# Data set of surface energy and mean nearest-neighbour distance for films with (11-20) faces that contain nitrogen

This data set lists the surface energy and mean nearest-neighbour distance of 8 films with (11-20) faces that contain nitrogen, all calculated with PBEsol in VASP 6.6.1.

| crystal | crystal structure | film | surface energy (J/m²) | mean nearest-neighbour distance (Å) |
|---|---|---|---|---|
| TaN(11-20) | WC type | 8.8 Å | 3.47 | 2.14 |
| BN(11-20) | wurtzite | 12.7 Å | 2.56 | 1.52 |
| VN(11-20) | wurtzite | 4.5 Å | 1.59 | 1.84 |
| WMoN2(11-20) | P3m1 | 5.8 Å | 1.57 | 1.95 |
| MgSiN2(11-20) | P3m1 | 9.3 Å | 0.95 | 1.77 |
| In2AsN(11-20) | R3m | 5.8 Å | 0.55 | 2.24 |
| In3SbPN(11-20) | P3m1 | 6.1 Å | 0.43 | 2.38 |
| AlIn2Sb2N(11-20) | P3m1 | 6.2 Å | 0.33 | 2.35 |

The highest surface energy in the table belongs to TaN(11-20), at 3.47 J/m². The lowest belongs to AlIn2Sb2N(11-20), at 0.33 J/m². Crystals with a larger mean nearest-neighbour distance mostly have a lower surface energy, though not in every case. Compare TaN(11-20) with MgSiN2(11-20). Although TaN(11-20) has the larger mean nearest-neighbour distance (2.14 Å, against 1.77 Å for MgSiN2(11-20)), its surface energy of 3.47 J/m² is higher than the 0.95 J/m² of MgSiN2(11-20). Among the crystals, 3 contain indium. Their mean surface energy is 0.44 J/m², compared with 2.03 J/m² for the others.